This table contains maximum gap near the Fermi level and maximum atomic spin moment of 19 point defects in crystals that contain lanthanum, computed at the PBE level with Quantum ESPRESSO.

```
crystal    crystal structure                                                                defect  max. gap near the Fermi level (eV)  max. spin moment of an atom (μB)
La2O3                  P-3m1                                            Ba-doped, cell of 30 atoms                                3.93                             0.090
La2AlGaO6                R-3                                            Hg-doped, cell of 40 atoms                                3.36                             0.184
KLaTi2O6                Amm2                            Ti vacancy (site 1 of 2), cell of 29 atoms                                1.78                             0.610
La2Hf2O7               Fd-3m                                             N-doped, cell of 44 atoms                                4.13                             0.577
La4MgS6O              P6_3mc                                            Bi-doped, cell of 48 atoms                                1.82                             0.151
LaScAl2O6               Imm2                                          La vacancy, cell of 39 atoms                                3.88                             0.616
La2SnPbO6                R-3                                            In-doped, cell of 40 atoms                                1.55                             0.194
La2HfWO8                  Pc                            La vacancy (site 1 of 2), cell of 23 atoms                                2.09                             0.571
LaLuO3                  P3m1                                            Hf-doped, cell of 30 atoms                                2.89                             0.051
La2YAlO6                 R-3                                                               8.33% N                                2.99                             0.573
La5YO9                  P3m1                            La vacancy (site 5 of 5), cell of 44 atoms                                3.81                             0.256
LaLuY2O6                P3m1                                            Sr-doped, cell of 30 atoms                                4.17                             0.145
LaScNb2O8                I-4                                      O interstitial, cell of 25 atoms                                2.23                             0.739
La2TiPbO6                R-3                                            Sb-doped, cell of 40 atoms                                2.05                             0.063
LaAgO2                  R-3m                                      O interstitial, cell of 29 atoms                                1.77                             0.727
La2Zr2O7               Fd-3m                                             N-doped, cell of 44 atoms                                3.70                             0.582
LaLuSO2                 P3m1  Sr-doped, +1.5% biaxial strain in the (0001) plane, cell of 35 atoms                                2.61                             0.161
La3NbO7                 Cmcm                                          Nb vacancy, cell of 43 atoms                                2.92                             0.587
La2PbS4                I-42d                                            Sb-doped, cell of 28 atoms                                1.24                             0.203
```

No consistent tendency links the maximum gap near the Fermi level to the maximum atomic spin moment among the listed crystals. The crystals N-doped La2Hf2O7 and the La vacancy in La2HfWO8 have nearly the same maximum atomic spin moment (0.577 μB and 0.571 μB) but clearly different values of maximum gap near the Fermi level (4.13 eV and 2.09 eV).